For 9 crystals that contain phosphorus, the elastic constant C13, formation energy and elastic constant C33 were calculated with PBEsol using the unnamed code. The results are given in the table below.

```
crystal             C13 (GPa)  formation energy (eV/atom)  C33 (GPa)
GaPO4 (I-4)                21                       -2.18      54.24
Al6AsP5 (P3m1)             45                       -0.55     162.06
Cu2PS4 (I-42m)             49                       -0.29      75.47
KTi2PC (P4mm)              16                       -0.44      55.29
Pb6As3P (R-3m)             38                        0.19      63.71
Nb3P2C (R32)              161                       -0.62     406.42
In6AsP5 (P3m1)             37                       -0.20     121.10
LuPt4P2 (P4_2/mnm)        170                       -0.79     254.73
In4AsP3 (P3m1)             35                       -0.19     124.51
```

Among these crystals, the elastic constant C13 reached its maximum of 170 GPa for LuPt4P2 and its minimum of 16 GPa for KTi2PC. On the whole, the elastic constant C33 and the elastic constant C13 rose together: crystals whose elastic constant C33 was higher mostly also had a higher elastic constant C13. For In4AsP3 and Cu2PS4, the relation was reversed: In4AsP3 had the higher elastic constant C33 (124.51 GPa, compared with 75.47 GPa), yet its elastic constant C13 (35 GPa) was lower than that of Cu2PS4 (49 GPa).